**Results for single layers that contain oxygen: mean nearest-neighbour distance, effective electron mass and band gap**

Below are 8 single layers that contain oxygen with their mean nearest-neighbour distance, effective electron mass and band gap, each calculated with r2SCAN using the unnamed code.

```
crystal	mean nearest-neighbour distance (Å)	electron mass (mₑ)	band gap (eV)
CrOF	1.9513	1.0	2.054
PbSeO3	1.8199	1.0	4.317
CrIO	2.2180	1.0	0.901
PbSO3	1.6886	1.1	4.198
CrBrO	2.1426	1.2	1.411
TaVMoO8	1.7527	1.2	1.791
Ta2MoO8	1.8063	1.2	2.245
CrClO	2.0938	1.2	1.642
```

In most pairs of crystals, the one with the larger mean nearest-neighbour distance has the smaller band gap. Compared with TaVMoO8, PbSeO3 has a larger mean nearest-neighbour distance (1.8199 Å against 1.7527 Å) and still a band gap that is larger (4.317 eV against 1.791 eV). The table places CrIO at the top in mean nearest-neighbour distance with 2.2180 Å and PbSO3 at the bottom with 1.6886 Å. With mean nearest-neighbour distances of 1.8199 Å and 1.8063 Å, PbSeO3 and Ta2MoO8 are close in mean nearest-neighbour distance. Their band gaps, 4.317 eV and 2.245 eV, are not.